### Calculated substitution energy and maximum gap near the Fermi level for point defects in crystals that contain sulfur

The table lists substitution energy and maximum gap near the Fermi level for 20 point defects in crystals that contain sulfur, calculated at the r2SCAN level with VASP 6.6.1.

| crystal | crystal structure | defect | substitution energy (eV) | max. gap near the Fermi level (eV) |
|---|---|---|---|---|
| GeCS4 | I-4 | In-doped, cell of 30 atoms | 0.43 | 2.096 |
| AlAgS2 | P3m1 | Hg-doped, cell of 36 atoms | 4.16 | 1.763 |
| CdCu2SiS4 | Pmn2_1 | Cl-doped, cell of 32 atoms | 1.79 | 1.174 |
| CsFeS2 | Immm | P-doped, cell of 32 atoms | 2.26 | 0.633 |
| AlCuTeS | I2_12_12_1 | Co-doped, cell of 32 atoms | 1.57 | 0.397 |
| Cd3HgSeS3 | R3m | Ga-doped, cell of 32 atoms | -0.49 | 0.615 |
| TlS | I4/mcm | Zn-doped, cell of 32 atoms | -0.46 | 0.659 |
| Zn2CdHgS4 | P3m1 | Sb-doped, cell of 32 atoms | 3.51 | 0.782 |
| BeCd3S4 | P-43m | Te-doped, cell of 32 atoms | 1.00 | 1.844 |
| CdHgS2 | R3m | P-doped, cell of 28 atoms | 2.21 | 0.458 |
| BaZnSO | Cmcm | La-doped, cell of 32 atoms | 0.74 | 2.566 |
| Sc2S3 | Fddd | As-doped, cell of 40 atoms | 3.16 | 0.765 |
| ZnS | wurtzite | C-doped, cell of 48 atoms | 6.74 | 1.459 |
| MgCu2SiS4 | Pmn2_1 | Ga-doped, cell of 32 atoms | 0.35 | 2.238 |
| ZnCdSeS | R3m | Ga-doped, cell of 32 atoms | 1.31 | 0.663 |
| SiS2 | I-42d | In-doped, cell of 48 atoms | 1.90 | 3.449 |
| CdSbS2Br | C2/m | Bi-doped, cell of 30 atoms | 1.72 | 1.583 |
| HfS2 | – | Se-doped, sheet, cell of 36 atoms | 0.41 | 1.635 |
| SnS2 | I4_1/amd | Ca-doped, cell of 24 atoms | -0.55 | 1.346 |
| CdS | wurtzite | In-doped, cell of 36 atoms | 0.98 | 1.495 |

The substitution energy ranges from -0.55 eV for Ca-doped SnS2 to 6.74 eV for C-doped ZnS. The table gives no sign of a systematic relation between substitution energy and maximum gap near the Fermi level. The mean substitution energy is 3.08 eV for the 4 crystals that contain zinc and 1.28 eV for all others. All defects are in the neutral state. Their energies refer to exchange of atoms with the pure elements.